Calculations with PBEsol+D4 in GPAW provide the lattice parameter a and density of the 11 crystals with the rock-salt structure gathered in the table below. Of the quantities in the table, only the mean atomic mass is not a calculated result, being given by the formula of each crystal.

```
crystal  a (Å)  mean atomic mass (u)  density (g/cm³)
YSb       6.07                105.33             6.25
CsH       6.14                 66.96             3.84
LiH       3.95                  3.97             0.85
LiCl      5.03                 21.20             2.21
KBr       6.49                 59.50             2.89
InTe      6.09                121.21             7.11
CoO       4.16                 37.47             6.89
SnTe      6.21                123.16             6.82
ZrS       5.14                 61.64             6.04
PbTe      6.37                167.40             8.59
MnS       4.88                 43.50             4.96
```

Of the crystals listed, KBr has the largest lattice parameter a, 6.49 Å, and LiH the smallest, at 3.95 Å. The lattice parameter a and the mean atomic mass tend to go together: where the lattice parameter a is larger, the mean atomic mass is mostly higher as well. A departure from this tendency is seen for KBr and InTe. Of the two, KBr has the larger lattice parameter a, 6.49 Å compared with 6.09 Å, whereas its mean atomic mass, 59.50 u, is lower than the 121.21 u of InTe. The 3 crystals that contain tellurium have a mean lattice parameter a of 6.22 Å, whereas the others average 5.23 Å.